The table below lists maximum zone-centre phonon frequency without LO shift and mean nearest-neighbour distance for 9 crystals of space group Pmm2, all calculated with PBE+D3(BJ) in VASP.

| crystal | max. phonon at Γ, no LO shift (cm⁻¹) | mean nearest-neighbour distance (Å) |
|---|---|---|
| B4As2PN | 1108 | 1.727 |
| LaBiO3 | 498 | 2.331 |
| Ti2BrN2Cl | 646 | 2.174 |
| B8AsPN6 | 1576 | 1.523 |
| WMo3S8 | 467 | 2.400 |
| ZrTiBr2N2 | 675 | 2.260 |
| Zr2BrN2Cl | 645 | 2.321 |
| Hf2BrN2Cl | 680 | 2.302 |
| Al2Se2BrCl | 385 | 2.463 |

Sorting by mean nearest-neighbour distance mostly sorts by maximum zone-centre phonon frequency without LO shift in reverse: crystals with a larger mean nearest-neighbour distance generally show a lower maximum zone-centre phonon frequency without LO shift. Compare Hf2BrN2Cl with Ti2BrN2Cl: Hf2BrN2Cl has the larger mean nearest-neighbour distance, 2.302 Å against 2.174 Å, and still its maximum zone-centre phonon frequency without LO shift is higher, 680 cm⁻¹ against 646 cm⁻¹.